This table gives calculated values, not measured ones: the maximum atomic spin moment and formation energy of 9 crystals of three elements, obtained with PBE in VASP 6.6.1. We take the mean atomic mass from the formula, not from the calculations.

```
crystal              max. spin moment of an atom (μB)  mean atomic mass (u)  formation energy (eV/atom)
V2Al3Ag9 (P-3m1)                                  2.4                  82.4                       0.176
In2Co21Ge6 (Fm-3m)                                1.9                  65.6                       0.155
Ba5Co17Si8 (Amm2)                                 1.3                  63.8                      -0.176
FeCoB2 (Pmc2_1)                                   1.1                  34.1                      -0.373
ScFePd (Imma)                                     2.4                  69.1                      -0.442
NbVSi4 (P2)                                       0.0                  42.7                      -0.492
LaNi4As2 (P4_2/mnm)                               0.0                  74.8                      -0.577
HfVP2 (Imm2)                                      0.4                  72.8                      -0.921
Y3TiO6 (R3)                                       0.8                  41.1                      -3.326
```

The table shows a tendency for the formation energy to increase along with the maximum atomic spin moment. The tendency does not hold between Y3TiO6 and NbVSi4: the maximum atomic spin moment is 0.8 μB for Y3TiO6 and 0.0 μB for NbVSi4, but the formation energy is -3.326 eV/atom for Y3TiO6 and -0.492 eV/atom for NbVSi4, so Y3TiO6 has the lower formation energy. Another exception involves ScFePd and Ba5Co17Si8. The maximum atomic spin moment of ScFePd is larger than that of Ba5Co17Si8, at 2.4 μB versus 1.3 μB, but its formation energy of -0.442 eV/atom is lower than the -0.176 eV/atom of Ba5Co17Si8.